Below are 15 crystals of space group P-3m1 with their elastic constant C11, elastic constant C12, formation energy and elastic constant C44. All values were calculated with SevenNet-l3i5 using SevenNet 0.13.0. Not all of these crystals need be makeable, as calculations of this kind do not show that, and some exist only on paper.

| crystal | C11 (GPa) | C12 (GPa) | formation energy (eV/atom) | C44 (GPa) |
|---|---|---|---|---|
| ReMoP2 | 235.80 | 163 | −0.421 | 153.48 |
| HfTi2N3 | 422.57 | 178 | −1.758 | 152.76 |
| Na3Ta2NbO9 | 313.99 | 108 | −2.555 | 138.17 |
| HfTaC2 | 463.38 | 137 | −0.421 | 103.50 |
| Sr3HfTi2O9 | 287.64 | 100 | −3.211 | 101.36 |
| CoRu2Si6 | 152.03 | 134 | −0.413 | 70.81 |
| La2O3 | 190.62 | 116 | −3.439 | 50.71 |
| CoCu | 273.99 | 183 | 0.025 | 48.69 |
| LiTi2O3 | 221.48 | 125 | −2.555 | 47.64 |
| AlGaCu2O4 | 239.10 | 80 | −1.698 | 32.47 |
| Ag8O3F | 132.49 | 78 | −0.177 | 32.28 |
| Cr3NiBi4 | 75.43 | 49 | 0.275 | 30.94 |
| AlIn2Cu3O6 | 173.09 | 96 | −1.373 | 25.42 |
| Sc2GaInSe6 | 60.42 | 61 | −0.878 | 17.87 |
| CaMg2Bi2 | 51.24 | 29 | −0.521 | 14.31 |

Of all the entries, HfTaC2 has the highest elastic constant C11, at 463.38 GPa. The lowest elastic constant C11, 51.24 GPa, is found for CaMg2Bi2. As a tendency, a higher elastic constant C11 goes with a higher elastic constant C44.

AlGaCu2O4 and CoRu2Si6 run against this: AlGaCu2O4 has the higher elastic constant C11 (239.10 GPa against 152.03 GPa), yet its elastic constant C44 is lower, 32.47 GPa against 70.81 GPa. Similarly, HfTaC2 has a higher elastic constant C11 than ReMoP2, at 463.38 GPa compared with 235.80 GPa, while its elastic constant C44 is lower, at 103.50 GPa compared with 153.48 GPa. Of the entries, 3 contain hafnium. Their mean elastic constant C11 is 391.20 GPa, compared with 176.64 GPa for the others. ReMoP2 (235.80 GPa) and AlGaCu2O4 (239.10 GPa) differ little in elastic constant C11. Their elastic constant C44, however, is 153.48 GPa and 32.47 GPa respectively.